### Table of work function and density of states near the Fermi level for films with (010) faces

The table lists the work function and density of states near the Fermi level of 10 films with (010) faces, calculated with PBE in SIESTA 5.4.2. Structural relaxation was done separately, with PBEsol, before these calculations.

```
crystal         crystal structure    film  work function (eV)  DOS within 0.2 eV of the Fermi level (states/eV per atom)
Ca2ZnAg(010)                 Amm2   6.1 Å                2.33                                                       0.83
Co2Pd4Si3(010)               Amm2  10.3 Å                4.63                                                       0.64
SrAl2Ga2(010)                Imm2   6.7 Å                3.54                                                       0.52
CoNiSiGe(010)              Pmc2_1  17.3 Å                4.00                                                       0.37
IrWO5(010)                   Amm2   9.8 Å                5.01                                                       0.27
Ni3Te2(010)                P2_1/m   5.6 Å                4.41                                                       0.91
TaNb(010)                    Cmmm   9.3 Å                4.23                                                       1.29
Mo2C(010)                    Pbcn   9.0 Å                3.78                                                       0.67
NaMnH4(010)                  Cmmm  13.5 Å                4.35                                                       0.21
NiPdSiGe(010)              P2_1/m   3.4 Å                4.45                                                       0.59
```

The highest density of states near the Fermi level belongs to TaNb(010) (1.29 states/eV per atom). The lowest belongs to NaMnH4(010) (0.21 states/eV per atom). A plot of the density of states near the Fermi level against the work function would show no clear trend for this set.